### Calculated maximum gap near the Fermi level, substitution energy and change in volume per atom of point defects in crystals that contain titanium

Listed here are 19 point defects in crystals that contain titanium with their maximum gap near the Fermi level, substitution energy and change in volume per atom, all calculated at the PBEsol level using VASP 6.6.1.

| crystal | crystal structure | defect | max. gap near the Fermi level (eV) | substitution energy (eV) | change in volume (%) |
|---|---|---|---|---|---|
| PbTiO3 | P4mm | In-doped, cell of 30 atoms | 2.00 | 6.305 | 6.718 |
| TiO2 | P4_2/mnm | In-doped, cell of 24 atoms | 2.00 | 6.491 | 3.597 |
| BaTi2PbO6 | I4mm | In-doped, cell of 30 atoms | 1.81 | 6.651 | 3.470 |
| BaSrTi2O6 | P4mm | In-doped, cell of 40 atoms | 2.26 | 6.823 | 2.706 |
| SrTiO3 | cubic perovskite | Zr-doped, cell of 35 atoms | 1.98 | -0.222 | 2.688 |
| Mg2TiSiO6 | R3 | Ga-doped, cell of 40 atoms | 3.28 | 4.809 | 2.460 |
| HfTi3O8 | C222 | Cl-doped, cell of 36 atoms | 2.41 | 3.104 | 2.083 |
| MgTiB2O6 | R-3 | Sc-doped, cell of 40 atoms | 2.81 | 1.287 | 1.910 |
| BaSr2Ti3O9 | P-3m1 | Nb-doped, cell of 30 atoms | 1.99 | 1.008 | 1.604 |
| ZrHfTi2O8 | P2 | Nb-doped, cell of 24 atoms | 2.95 | 1.858 | 1.346 |
| KLaTi2O6 | P4/mmm | Ba-doped, cell of 40 atoms | 1.90 | 3.751 | 1.068 |
| TiSnPb2O6 | P4mm | Sc-doped, cell of 40 atoms | 2.38 | -3.465 | 0.430 |
| MgTiIn2N4 | P-6m2 | Cd-doped, cell of 32 atoms | 0.42 | 1.526 | 0.390 |
| HfTi2O6 | C2 | Zr-doped, cell of 36 atoms | 3.78 | 0.268 | 0.276 |
| TiSi4C5 | R3m | P-doped, cell of 40 atoms | 1.42 | 0.860 | -0.447 |
| TiSn3SeS7 | Cm | In-doped, cell of 24 atoms | 0.27 | 0.504 | -0.490 |
| Sr2ZrTiO6 | I4/m | Ta-doped, cell of 40 atoms | 2.70 | 1.471 | -0.615 |
| Ba2TiSnO6 | Fm-3m | Ga-doped, cell of 40 atoms | 3.01 | 1.440 | -1.010 |
| BaTiO3 | Amm2 | Ce-doped, cell of 30 atoms | 1.97 | -0.341 | -2.412 |

The change in volume per atom generally follows the substitution energy: where one is higher, the other is usually larger. Not every pair fits. Cd-doped MgTiIn2N4 has a substitution energy of 1.526 eV and Zr-doped SrTiO3 one of -0.222 eV, yet the change in volume per atom of Cd-doped MgTiIn2N4 (0.390 %) is smaller than that of Zr-doped SrTiO3 (2.688 %). Ga-doped Ba2TiSnO6 and Sc-doped TiSnPb2O6 are a further exception: Ga-doped Ba2TiSnO6 has the higher substitution energy (1.440 eV against -3.465 eV), yet its change in volume per atom is smaller (-1.010 % against 0.430 %).

Each defect is neutral, and its energy assumes atoms are exchanged with the pure elements.